## Crystals that contain oxygen, with calculated formation energy, density and band gap

Calculations with PBEsol in GPAW gave the formation energy, density and band gap shown here. The table contains 15 crystals that contain oxygen.

| crystal | structure | formation energy (eV/atom) | density (g/cm³) | band gap (eV) |
|---|---|---|---|---|
| SnPbO3 | R3c | -1.473 | 9.2 | 1.588 |
| BaSrHfSnO6 | I-4 | -2.869 | 7.4 | 4.039 |
| SbO2 | fluorite | -1.056 | 7.1 | 0.000 |
| BaSrZrSnO6 | F-43m | -2.854 | 6.3 | 4.240 |
| Ti2Te2O | P-6m2 | -1.275 | 6.3 | 0.000 |
| CdTiO3 | R3c | -2.295 | 6.2 | 2.526 |
| Sr2RuO4 | I4/mmm | -2.189 | 6.1 | 0.000 |
| CaCeFe2O6 | R32 | -2.272 | 6.1 | 0.000 |
| Sr2CaPbO | P4/mmm | -1.537 | 5.7 | 0.000 |
| NbGe2SbO6 | Amm2 | -1.575 | 5.0 | 1.612 |
| AlAsO4 | P-42_1m | -1.900 | 5.0 | 1.791 |
| Ca3WO6 | R-3 | -2.891 | 4.8 | 3.383 |
| LaAlO3 | P-6m2 | -2.720 | 4.3 | 1.651 |
| ZnSeO4 | F-43m | -0.020 | 3.5 | 0.000 |
| Si2CO6 | C222 | -2.088 | 2.6 | 5.816 |

Crystals with a higher formation energy mostly have a smaller band gap. This is a tendency, and exceptions occur. NbGe2SbO6 and CaCeFe2O6 form an exception. The formation energy of NbGe2SbO6 is -1.575 eV/atom, against -2.272 eV/atom for CaCeFe2O6. The band gap of NbGe2SbO6 is 1.612 eV, which is larger than the 0.000 eV of CaCeFe2O6. CdTiO3 and CaCeFe2O6 agree closely in formation energy, with -2.295 eV/atom and -2.272 eV/atom. They differ clearly in band gap, with 2.526 eV and 0.000 eV. Measured band gaps are usually larger than those calculated with PBEsol.